**Results for crystals that contain tellurium: volume per atom, density and degree of spin polarisation near the Fermi level**

The following table holds the volume per atom, density and degree of spin polarisation near the Fermi level of 16 crystals that contain tellurium. All values come from calculations with PBE+D3(BJ) in GPAW 26.7.0.

| crystal | volume per atom (Å³) | density (g/cm³) | degree of spin polarisation (%) |
|---|---|---|---|
| CeTe3 (Cmcm) | 29.596 | 7.3 | 82 |
| VBiTe4 (P2/m) | 28.333 | 7.5 | 33 |
| HfVSnTe6 (P3m1) | 27.843 | 7.4 | 43 |
| ScVTe4 (P-6m2) | 25.969 | 6.5 | 4 |
| HfVPtTe6 (P3m1) | 25.901 | 8.5 | 52 |
| VAlTe4 (P-6m2) | 25.022 | 6.5 | 29 |
| TaVTe4 (P2/m) | 24.666 | 8.3 | 13 |
| VPtTe4 (C2/m) | 24.545 | 8.5 | 44 |
| ZrVTe2Se2 (Pm) | 23.687 | 6.5 | 56 |
| ReSnTe2S2 (P-6m2) | 22.651 | 7.6 | 12 |
| VPt2Te2Se4 (C2/m) | 21.611 | 8.6 | 60 |
| FeTe (P4/nmm) | 20.384 | 7.5 | 21 |
| Cr4Te3Se (P4mm) | 20.233 | 6.9 | 53 |
| VWTe2S2 (P3m1) | 20.112 | 7.6 | 57 |
| TiWTeS3 (P3m1) | 19.205 | 6.6 | 39 |
| VMoTeS3 (P3m1) | 18.271 | 5.6 | 48 |

Comparing the volume per atom with the degree of spin polarisation near the Fermi level, we see no consistent pattern. The 3 crystals that contain selenium have a mean degree of spin polarisation near the Fermi level of 56 %, and the others have one of 37 %. ScVTe4 and HfVPtTe6 have nearly the same volume per atom (25.969 Å³ and 25.901 Å³), but clearly different values of the degree of spin polarisation near the Fermi level (4 % and 52 %). The largest value of the degree of spin polarisation near the Fermi level belongs to CeTe3 (82 %) and the smallest to ScVTe4 (4 %).